## Computed density of states near the Fermi level, outward shift of the neighbours, defect formation energy and maximum shift of a host atom for a set of point defects in crystals that contain hafnium

This section collects the density of states near the Fermi level, outward shift of the neighbours, defect formation energy and maximum shift of a host atom of 9 point defects in crystals that contain hafnium. Every value was obtained from PBE+D3(BJ) calculations carried out in GPAW.

| crystal | crystal structure | defect | DOS within 0.4 eV of the Fermi level (states/eV per atom) | mean outward shift of neighbours (Å) | defect formation energy (eV) | max. shift of a host atom (Å) |
|---|---|---|---|---|---|---|
| HfReSe2S2 | P-6m2 | S-on-Se antisite, cell of 24 atoms | 0.41 | −0.034 | −0.67 | 0.0 |
| HfTi4Se10 | P-3m1 | Ti vacancy (site 2 of 2), cell of 44 atoms | 0.40 | −0.112 | 5.88 | 0.1 |
| HfSnTe2Se2 | Pm | Se vacancy (next to 1 Hf and 2 Sn), cell of 23 atoms | 0.31 | −0.019 | 1.49 | 0.8 |
| HfTeS | P3m1 | S-on-Te antisite, cell of 27 atoms | 0.19 | −0.045 | −1.28 | 0.1 |
| Hf2TeSe2S | P3m1 | Se vacancy (site 1 of 2), cell of 23 atoms | 0.34 | 0.005 | 3.90 | 0.0 |
| HfTiSe4 | P-3m1 | Hf vacancy, cell of 23 atoms | 0.50 | −0.042 | 6.70 | 0.0 |
| HfSiTe | P4/nmm | Hf vacancy, cell of 23 atoms | 0.38 | −0.061 | 4.40 | 0.1 |
| HfTe2 | CdI2 type | Hf vacancy, cell of 26 atoms | 0.39 | −0.011 | 4.17 | 0.0 |
| HfNbS4 | P-3m1 | Hf vacancy, cell of 23 atoms | 0.65 | −0.014 | 8.46 | 0.0 |

At 8.46 eV, the defect formation energy of the Hf vacancy in HfNbS4 is highest among these crystals, and at −1.28 eV, that of the S-on-Te antisite in HfTeS is lowest. The density of states near the Fermi level and the defect formation energy broadly rise together. Where the density of states near the Fermi level is higher, the defect formation energy is usually higher too. Comparing the S-on-Se antisite in HfReSe2S2 with the Hf vacancy in HfSiTe shows a departure from the tendency: the S-on-Se antisite in HfReSe2S2 has the higher density of states near the Fermi level (0.41 states/eV per atom versus 0.38 states/eV per atom) but the lower defect formation energy (−0.67 eV versus 4.40 eV). Only neutral defects are treated, and their energies are taken relative to the pure elements with which atoms are exchanged.